Point defects in crystals that contain arsenic: distance to the site's neighbours and substitution energy

The table below lists the distance to the site's neighbours and substitution energy of 11 point defects in crystals that contain arsenic, all calculated with SevenNet-l3i5 in SevenNet.

| crystal | crystal structure | defect | mean distance to neighbours (Å) | substitution energy (eV) |
|---|---|---|---|---|
| GaAs | Pa-3 | Se-doped, cell of 32 atoms | 2.5966 | −0.57 |
| ZrRuAs | P-62m | Sc-doped, cell of 27 atoms | 3.0798 | −0.32 |
| ZnCdAs4 | F222 | Te-doped, cell of 24 atoms | 2.8110 | 0.08 |
| Al6Sb2As3P | Cm | Te-doped, cell of 36 atoms | 2.7372 | 0.28 |
| GaInSbAs | P3m1 | Hg-doped, cell of 36 atoms | 2.7567 | 0.55 |
| BaCu2AsP | I4mm | Si-doped, cell of 25 atoms | 2.4051 | 0.59 |
| AlAs | wurtzite | Zn-doped, cell of 36 atoms | 2.4974 | 0.61 |
| GaAlAs2 | P3m1 | Cd-doped, cell of 36 atoms | 2.6526 | 0.71 |
| Ga3Sb2As | P3m1 | Ge-doped, cell of 24 atoms | 2.6835 | 0.74 |
| BAs | zinc blende | Sn-doped, cell of 54 atoms | 2.2455 | 1.14 |
| Tl3AsO4 | P6_3 | Sn-doped, cell of 32 atoms | 1.9817 | 1.27 |

Sn-doped Tl3AsO4 has the highest substitution energy in the table at 1.27 eV, and Se-doped GaAs the lowest at −0.57 eV. As a rule, though with exceptions, the distance to the site's neighbours is smaller where the substitution energy is higher. Hg-doped GaInSbAs and Se-doped GaAs go against this. Hg-doped GaInSbAs has the higher substitution energy of the two (0.55 eV against −0.57 eV), yet its distance to the site's neighbours is larger: 2.7567 Å against 2.5966 Å.

Defect energies are given for neutral defects, with atoms exchanged with the pure elements.